## On the Poisson's ratio and elastic constant C12 of crystals of space group I-4 that contain sulfur

The table below lists the Poisson's ratio and elastic constant C12 of 11 crystals of space group I-4 that contain sulfur, as calculated with PET-OMAD-S in UPET 0.3.1.

| crystal | Poisson's ratio | C12 (GPa) |
|---|---|---|
| CuAg2PS4 | 0.3819 | 69 |
| LiIn2CuS4 | 0.3346 | 45 |
| ZrCuAgHgS4 | 0.4062 | 63 |
| TiSnS4 | 0.2280 | 2 |
| AlPS4 | 0.2314 | 2 |
| GaAgSnS4 | 0.2748 | 22 |
| GaCu2BS4 | 0.3007 | 80 |
| Al2HgS4 | 0.2620 | 28 |
| Li2CuPS4 | 0.3296 | 32 |
| HfZnCu2S4 | 0.3905 | 73 |
| AlGaAg2S4 | 0.3732 | 65 |

Averaged over the 6 crystals that contain copper, the elastic constant C12 was 60 GPa, and over the remaining ones 24 GPa. Crystals with a higher elastic constant C12 tended to have a higher Poisson's ratio as well. Compared with ZrCuAgHgS4, GaCu2BS4 had a higher elastic constant C12, 80 GPa against 63 GPa, and yet a lower Poisson's ratio, 0.3007 against 0.4062, contrary to the tendency.